### Comparing crystals that contain antimony by density and volume per atom

Below are 11 crystals that contain antimony with their density and volume per atom, as calculated in the unnamed code with PBE. The mean atomic mass in the table comes straight from the formula, not from the calculations.

| crystal | density (g/cm³) | volume per atom (Å³) | mean atomic mass (u) |
|---|---|---|---|
| SbP (P4/mmm) | 5.42 | 23.4 | 76 |
| GeSb3O2 (P4/mmm) | 5.68 | 22.9 | 78 |
| ScSbSe3 (P4/mmm) | 5.06 | 26.5 | 81 |
| InSb2As3 (P4/mmm) | 5.82 | 27.7 | 97 |
| AlIn2Sb3 (I-4m2) | 5.03 | 34.2 | 104 |
| In3Sb2As (P3m1) | 5.36 | 34.2 | 110 |
| Ge2Sb2Te5 (P-3m1) | 6.06 | 31.3 | 114 |
| GaBi2Sb3S (P-62m) | 7.68 | 27.3 | 126 |
| Hf2Sb3 (Pm-3m) | 7.55 | 31.8 | 144 |
| HgSb (rock salt) | 9.72 | 27.5 | 161 |
| Ta4Sb (I4/mmm) | 11.80 | 23.8 | 169 |

Of all crystals in the table, Ta4Sb has the highest density (11.80 g/cm³) and AlIn2Sb3 the lowest density (5.03 g/cm³). There is a rough trend that the mean atomic mass is higher where the density is higher. SbP and AlIn2Sb3 do not follow this. The density of SbP is higher (5.42 g/cm³ versus 5.03 g/cm³), but its mean atomic mass of 76 u is lower than the 104 u of AlIn2Sb3. Why is AlIn2Sb3 less dense than SbP when its atoms are heavier? They take up more room, at 34.2 Å³ per atom against 23.4 Å³, and that more than offsets the extra mass. The 3 crystals that contain indium have a mean density of 5.40 g/cm³, the others one of 7.37 g/cm³.